Computed values of the maximum gap near the Fermi level and maximum atomic spin moment are given for 11 point defects in crystals that contain indium. We used r2SCAN within the unnamed code. The geometries come from an earlier relaxation with PBEsol.

| crystal | crystal structure | defect | max. gap near the Fermi level (eV) | max. spin moment of an atom (μB) |
|---|---|---|---|---|
| ScInCdO4 | R3m | far pair of N dopants, cell of 28 atoms | 0.253 | 0.599 |
| Y6AlInN8 | C2/m | 12.5% C | 0.318 | 0.508 |
| GaInO3 | Cm | Hg-doped, cell of 30 atoms | 0.859 | 0.225 |
| Al2In2AsP3 | Cm | As vacancy, +0.5% biaxial strain in the (001) plane, cell of 31 atoms | 1.077 | 0.105 |
| In2SeS | – | As-doped, sheet, cell of 32 atoms | 1.429 | 0.257 |
| YSc2InO6 | R3 | In interstitial, cell of 41 atoms | 1.436 | 0.081 |
| AlGaInP3 | C2 | In vacancy (site 2 of 2), cell of 35 atoms | 1.511 | 0.197 |
| Al3Ga2InN6 | Cm | Zn-doped, cell of 48 atoms | 2.307 | 0.243 |
| AlGa2InO6 | Cm | Zn-doped, cell of 40 atoms | 2.336 | 0.256 |
| ScGa2InO6 | R3 | In vacancy, cell of 39 atoms | 3.228 | 0.509 |
| BaInBO3F2 | P-62c | In vacancy, cell of 47 atoms | 3.507 | 0.435 |

The table gives no clear link between the maximum gap near the Fermi level and the maximum atomic spin moment.